Calculated band gap, electron affinity and ionisation energy of sheets that contain bromine

Using PBE0@PBE as implemented in GPAW, we computed the band gap, electron affinity and ionisation energy of 7 sheets that contain bromine. The table below summarizes these values. All structures had previously been relaxed with PBE+D3(BJ), a different method from the one used for the properties.

```
crystal             form  band gap (eV)  electron affinity (eV)  ionisation energy (eV)
Sn2BrN          2 layers          1.305                   4.512                   5.817
GaSBr           2 layers          2.986                   4.365                   7.351
AuBr            2 layers          3.295                   2.931                   6.226
AgSbBr4     single layer          3.450                   3.982                   7.432
BiSbBr6         3 layers          3.838                   3.704                   7.542
LiBiBr2Cl2      5 layers          4.162                   3.583                   7.745
Mg2SnBr6        2 layers          4.230                   2.863                   7.093
```

In general, the band gap is smaller where the electron affinity is larger, although the trend is not strict. Compare BiSbBr6 with AuBr. The electron affinity is larger for BiSbBr6 (3.704 eV against 2.931 eV), but the band gap of BiSbBr6 is larger (3.838 eV against 3.295 eV).